# Calculated minimum direct gaps of crystals of space group R-3m

In this exercise we work with 8 crystals of space group R-3m, whose minimum direct gaps were computed at the PBEsol+D3(BJ) level in GPAW 26.7.0. All geometries come from an earlier relaxation with PBEsol. Keep in mind that the mean atomic mass follows from the formula alone.

\begin{tabular}{lrr}
\hline
crystal & mean atomic mass (u) & minimum direct gap (eV) \\
\hline
MgZnO2 & 30 & 2.908 \\
ZnSiN2 & 30 & 2.801 \\
Ba2CuClO2 & 68 & 2.330 \\
Ba2AuClO2 & 90 & 2.318 \\
K4SeS & 45 & 2.223 \\
KBiS2 & 78 & 1.679 \\
B & 11 & 1.667 \\
InAgO2 & 64 & 1.005 \\
\hline
\end{tabular}

Reading down the column, MgZnO2 has the largest minimum direct gap, 2.908 eV, and InAgO2 the smallest, 1.005 eV. No clear connection between minimum direct gap and mean atomic mass can be read from these values. Similar minimum direct gap does not guarantee similar mean atomic mass, as KBiS2 (1.679 eV, 78 u) and B (1.667 eV, 11 u) show.